### Calculated ionisation energy and minimum direct gap for films that contain potassium

For 14 films that contain potassium, the ionisation energy and minimum direct gap were calculated with r2SCAN, using VASP, and the results are collected in the following table.

| crystal | crystal structure | film | ionisation energy (eV) | minimum direct gap (eV) |
|---|---|---|---|---|
| KTlO(010) | C2/m | 5.4 Å | 3.341 | 1.076 |
| K2Te(111) | antifluorite | 14.3 Å | 3.650 | 2.600 |
| KH2N(100) | P4_2/ncm | 9.9 Å | 3.836 | 2.548 |
| KSb2(010) | C2/m | 8.4 Å | 3.997 | 0.452 |
| KBiS2(11-20) | R-3m | 8.3 Å | 4.552 | 2.426 |
| KLuS2(11-20) | R-3m | 8.0 Å | 4.928 | 3.025 |
| CsKF2(110) | P4/mmm | 8.6 Å | 5.532 | 5.170 |
| KCSN(010) | Pbcm | 13.1 Å | 6.206 | 4.702 |
| KNO3(11-20) | R3m | 11.0 Å | 6.414 | 3.510 |
| K2PtBr6(111) | Fm-3m | 18.3 Å | 6.518 | 1.491 |
| KClO3(11-20) | R3m | 17.1 Å | 6.674 | 5.728 |
| KTcO4(001) | I4_1/a | 12.6 Å | 7.921 | 3.739 |
| KHF2(100) | I4/mcm | 8.2 Å | 8.599 | 7.751 |
| KAsF6(11-20) | R-3 | 3.7 Å | 9.895 | 6.788 |

Of the crystals listed, KAsF6(11-20) has the highest ionisation energy, 9.895 eV, and KTlO(010) the lowest, 3.341 eV. On the whole, the crystals with the larger minimum direct gap are also those with the higher ionisation energy.

KLuS2(11-20) and K2PtBr6(111) form an exception: with minimum direct gap values of 3.025 eV and 1.491 eV, the ionisation energy of KLuS2(11-20) (4.928 eV) is lower than that of K2PtBr6(111) (6.518 eV). Of the crystals in the table, 3 contain fluorine. Their mean ionisation energy is 8.009 eV, and that of the others 5.276 eV.